The table lists the distance to the site's neighbours, change in volume per atom and maximum gap near the Fermi level of 20 point defects in crystals that contain oxygen, calculated with PBE in VASP 6.6.1.

| crystal | crystal structure | defect | mean distance to neighbours (Å) | change in volume (%) | max. gap near the Fermi level (eV) |
|---|---|---|---|---|---|
| Y3TaO7 | Cmcm | 16.7% Zr | 2.3229 | -2.59 | 2.7 |
| BaSrTi2O6 | I4mm | Ni-doped, cell of 30 atoms | 1.9463 | -2.44 | 0.7 |
| BiFeO3 | R3c | Sn-doped, cell of 30 atoms | 2.1586 | -1.08 | 0.5 |
| ZrHf3O8 | P-4m2 | 16.7% Ta | 1.9982 | -0.25 | 3.8 |
| Ba2HfTiO6 | Fm-3m | 12.5% K | 2.9308 | -0.24 | 2.5 |
| MgZn5O6 | P3m1 | Al-doped, cell of 36 atoms | 1.8170 | -0.20 | 0.8 |
| BaTiO3 | R3m | Rb-doped, −1% biaxial strain in the (0001) plane, cell of 35 atoms | 2.9028 | -0.09 | 2.5 |
| Ba2TaBiO6 | R-3 | Si-doped, cell of 40 atoms | 2.3553 | -0.08 | 1.2 |
| LaYO3 | P3m1 | 16.7% Ti, −1.2% biaxial strain in the (0001) plane | 1.9281 | -0.02 | 2.9 |
| SiO2 | P6_322 | Ge-doped, cell of 36 atoms | 1.7419 | 0.64 | 5.0 |
| Ba2ZrPbO6 | P4/mmm | Sb-doped, cell of 40 atoms | 2.0398 | 0.74 | 0.7 |
| Mg5Zn3O8 | C2/m | Al-doped, cell of 32 atoms | 1.9795 | 0.88 | 2.2 |
| ZrHfO4 | P-4m2 | 12.5% Y | 2.2357 | 0.96 | 4.3 |
| NbVO5 | Cc | 5% N | 1.9709 | 1.24 | 0.9 |
| InGaZnO4 | R3m | Cd-doped, cell of 49 atoms | 2.2031 | 1.30 | 1.0 |
| MgZn3Cd2O6 | R3 | Sb-doped, cell of 24 atoms | 2.1412 | 1.33 | 0.5 |
| Ba2ZrTiO6 | Fm-3m | Sc-doped, cell of 40 atoms | 2.1032 | 1.90 | 2.3 |
| ZnBeO2 | P3m1 | Cu-doped, cell of 36 atoms | 2.0235 | 2.87 | 1.5 |
| RbLaO2 | R-3m | S-doped, cell of 28 atoms | 2.9111 | 3.93 | 3.4 |
| LaGaO3 | R-3c | 16.7% F | 2.3760 | 11.36 | 2.0 |

- Sorting by the distance to the site's neighbours did not bring the change in volume per atom into any clear order here.
- For the 4 entries that contain titanium, the mean distance to the site's neighbours came to 2.4708 Å. For the others it came to 2.1377 Å.
- For Si-doped Ba2TaBiO6 the distance to the site's neighbours was 2.3553 Å and the change in volume per atom -0.08 %. For LaGaO3 with 16.7% F the distance to the site's neighbours was close, at 2.3760 Å, but the change in volume per atom was 11.36 %.
- Of all entries, Ba2HfTiO6 with 12.5% K gave the largest distance to the site's neighbours (2.9308 Å) and Ge-doped SiO2 the smallest (1.7419 Å).